Computed formation energy, volume per atom and density of states near the Fermi level across crystals that contain germanium

The table below lists the formation energy, volume per atom and density of states near the Fermi level of 9 crystals that contain germanium, all calculated with revPBE in SIESTA. As is usual for revPBE, the volumes are likely slightly too large and the densities therefore slightly too low. As with any calculation of this kind, it remains open whether all of these crystals can be made, and some of them exist only on paper.

| crystal | formation energy (eV/atom) | volume per atom (Å³) | DOS within 0.2 eV of the Fermi level (states/eV per atom) |
|---|---|---|---|
| Ni3PdGe4 (Pm) | -0.25 | 14.9 | 0.3 |
| Co4Si3Ge (Pm) | -0.36 | 12.3 | 0.5 |
| Ni3PdSi3Ge (Pm) | -0.38 | 13.6 | 0.3 |
| Ni4Si3Ge (Pm) | -0.39 | 12.8 | 0.3 |
| TiSiGe (F222) | -0.43 | 15.5 | 0.4 |
| Pd4Si3Ge (Pm) | -0.46 | 15.8 | 0.3 |
| PdPt3Si3Ge (Pm) | -0.56 | 16.0 | 0.3 |
| Pt4Si3Ge (Pm) | -0.58 | 16.1 | 0.2 |
| ZrTi3Si2Ge2 (Pm) | -0.67 | 16.7 | 0.4 |

Crystals with a higher formation energy tend to have a smaller volume per atom, though the trend is not strict. This does not hold for Ni3PdGe4 and Ni4Si3Ge: the formation energy of Ni3PdGe4 is higher (-0.25 eV/atom compared with -0.39 eV/atom), but its volume per atom is larger, 14.9 Å³ against 12.8 Å³. For the 3 crystals that contain nickel, the mean formation energy is -0.34 eV/atom. The rest of the table averages -0.51 eV/atom. Going down the group in the series Ni4Si3Ge -0.39 eV/atom, Pd4Si3Ge -0.46 eV/atom, Pt4Si3Ge -0.58 eV/atom, the formation energy falls at every step.